## Table of electron affinity and ionisation energy for films that contain carbon

Below you'll find 6 films that contain carbon with their electron affinity and ionisation energy. These are calculated values. The method was optB88-vdW, run in CP2K. The structures were not relaxed with the method used here. That step was done with PBE.

\begin{tabular}{lrrrr}
\hline
crystal & crystal structure & film & electron affinity (eV) & ionisation energy (eV) \\
\hline
VGaC2(10-10) & P6\_3mc & 8.6 Å & 3.86 & 4.016 \\
Ge4SnC(11-20) & P3m1 & 3.9 Å & 4.39 & 4.674 \\
TiSiC2(11-20) & P6\_3mc & 6.4 Å & 3.71 & 4.417 \\
SiC(10-10) & wurtzite & 5.4 Å, H-capped & 1.46 & 5.177 \\
Si2GeC(11-20) & P3m1 & 3.5 Å & 4.68 & 4.699 \\
NbSiC2(11-20) & R3m & 6.4 Å & 4.38 & 4.445 \\
\hline
\end{tabular}

The largest electron affinity belongs to Si2GeC(11-20), with 4.68 eV. The smallest belongs to SiC(10-10), with 1.46 eV. Electron affinity and ionisation energy don't seem to be related here in any clear way.